## Comparison of films that contain silver by minimum direct gap and mean nearest-neighbour distance

Below are the minimum direct gap and mean nearest-neighbour distance of 7 films that contain silver, obtained from r2SCAN+D4 calculations in the unnamed plane-wave code.

```
crystal            crystal structure    film  minimum direct gap (eV)  mean nearest-neighbour distance (Å)
Ag2O3(110)                      Fdd2  16.2 Å                    0.270                                1.981
Ga2AgAsSe2(100)                I-4m2   4.0 Å                    0.392                                2.374
Li4CuAgSb2(11-20)                R3m   9.2 Å                    0.539                                2.634
Ag2S3(100)                      Fdd2   9.0 Å                    1.027                                2.245
InAg2BS4(100)                    I-4   5.5 Å                    1.297                                2.123
KAg2AsO4(100)                  I-42m   5.9 Å                    1.319                                1.946
AgGaS2(110)                    I-42d   8.2 Å                    2.269                                2.294
```

Among these crystals, the minimum direct gap is largest for AgGaS2(110) (2.269 eV) and smallest for Ag2O3(110) (0.270 eV). Ranked by mean nearest-neighbour distance, the crystals show no orderly sequence in minimum direct gap.